Band gaps of crystals of three elements

For 10 crystals of three elements I give here the band gaps. The values come from my own calculations with PBE0@PBE, run in GPAW 26.7.0. Before these calculations I relaxed the crystal structures with a different method, PBEsol. Of the quantities listed, only the mean atomic mass is not a calculated value, because it is given by the formula.

```
crystal  structure  mean atomic mass (u)  band gap (eV)
AgBiSe2       R-3m                   119            1.2
Ca4Sb2O     I4/mmm                    60            2.3
AlIn3P4       Pmm2                    62            2.6
Zn2SeS       P-4m2                    60            3.5
Ga2TeS2     I4_1md                    66            3.6
Mg3ZnS4         Cm                    33            4.7
Zr3HfO8       C2/m                    48            6.4
Ta2ZnO6       C2/m                    58            6.5
Al2GaF9     P4/mmm                    25            8.3
CsNaF2        R-3m                    48            8.6
```

No crystal here exceeds the band gap of CsNaF2, which is 8.6 eV, and none falls below that of AgBiSe2, which is 1.2 eV. A larger band gap mostly goes with a lower mean atomic mass in this table. Ga2TeS2 has a larger band gap than Ca4Sb2O (3.6 eV against 2.3 eV), yet its mean atomic mass is higher: 66 u against 60 u. Another case that does not fit is Ta2ZnO6 compared with Mg3ZnS4. With 6.5 eV against 4.7 eV, Ta2ZnO6 has the larger band gap, and still its mean atomic mass of 58 u is higher than the 33 u I obtain for Mg3ZnS4.